Computed maximum shift of a host atom and outward shift of the neighbours for magnesium vacancies

The entries in the table are the maximum shift of a host atom and outward shift of the neighbours of 10 magnesium vacancies, computed with PBEsol in VASP.

```
crystal	crystal structure	defect	max. shift of a host atom (Å)	mean outward shift of neighbours (Å)
Mg2Sc	P6_3/mmc	Mg vacancy, cell of 23 atoms	0.041	-0.01
MgAu	CsCl type	Mg vacancy, cell of 31 atoms	0.047	-0.03
MgAg	P3m1	Mg vacancy (site 2 of 6), cell of 47 atoms	0.056	-0.02
MgSc2Se4	spinel	Mg vacancy, cell of 27 atoms	0.074	-0.04
BaMg2	P6_3/mmc	Mg vacancy (12-fold site), cell of 35 atoms	0.096	0.01
MgO	rock salt	Mg vacancy, cell of 31 atoms	0.099	0.10
Mg4Ta2Se9	P-3c1	Mg vacancy (site 1 of 2), cell of 29 atoms	0.164	0.00
Mg2Si	antifluorite	Mg vacancy, cell of 47 atoms	0.186	0.10
MgZn2Se3	P3m1	Mg vacancy, cell of 23 atoms	0.212	-0.19
Mg14AgSb	P-6m2	Mg vacancy (next to 2 Ag and 10 Mg), cell of 31 atoms	0.330	-0.08
```

Of the crystals listed, the Mg vacancy in Mg14AgSb has the largest maximum shift of a host atom, 0.330 Å, and the Mg vacancy in Mg2Sc the smallest, 0.041 Å. Knowing the maximum shift of a host atom of a crystal in this table tells us little about its outward shift of the neighbours.